Point defects in crystals that contain lutetium: maximum shift of a host atom, outward shift of the neighbours and gap between filled and empty levels

Below are maximum shift of a host atom, outward shift of the neighbours and gap between filled and empty levels of 10 point defects in crystals that contain lutetium. We calculated them with VASP at the r2SCAN level.

| crystal | crystal structure | defect | max. shift of a host atom (Å) | mean outward shift of neighbours (Å) | gap between filled and empty levels (eV) |
|---|---|---|---|---|---|
| LuScNi2Sb2 | R3m | Sc-on-Lu antisite, cell of 24 atoms | 0.04 | 0.0 | 0.3 |
| LuScTa2O8 | P2 | Ta vacancy (site 1 of 2), cell of 23 atoms | 0.83 | 0.0 | 0.4 |
| LuNiBi | half-Heusler | Bi vacancy, cell of 23 atoms | 0.11 | 0.1 | 0.0 |
| Lu2TaNbO8 | P2 | Nb-on-Lu antisite (site 2 of 2), cell of 24 atoms | 0.07 | 0.0 | 0.3 |
| LuY2ScO6 | R3 | Sc-on-Y antisite (site 1 of 2), cell of 30 atoms | 0.15 | −0.1 | 4.7 |
| LuNiSb | half-Heusler | Sb-on-Ni antisite, cell of 24 atoms | 0.30 | 0.2 | 0.0 |
| LuScAlInO6 | R3 | Al-on-Sc antisite, cell of 40 atoms | 0.17 | −0.1 | 4.0 |
| Lu2CdS4 | spinel | Cd vacancy, cell of 27 atoms | 0.04 | 0.0 | 0.0 |
| LuYTa2O8 | C2 | O vacancy (site 4 of 4), cell of 23 atoms | 0.24 | −0.1 | 1.6 |
| LuNbO4 | P2/c | Nb vacancy, cell of 23 atoms | 0.20 | 0.2 | 0.1 |

A larger gap between filled and empty levels mostly goes with a smaller outward shift of the neighbours here. The Nb vacancy in LuNbO4 breaks the pattern when set beside the Cd vacancy in Lu2CdS4. Its gap between filled and empty levels is larger (0.1 eV against 0.0 eV). Its outward shift of the neighbours, however, is larger (0.2 Å against 0.0 Å). Among the entries, 4 contain scandium. Their gap between filled and empty levels averages 2.4 eV, while the other crystals average 0.3 eV.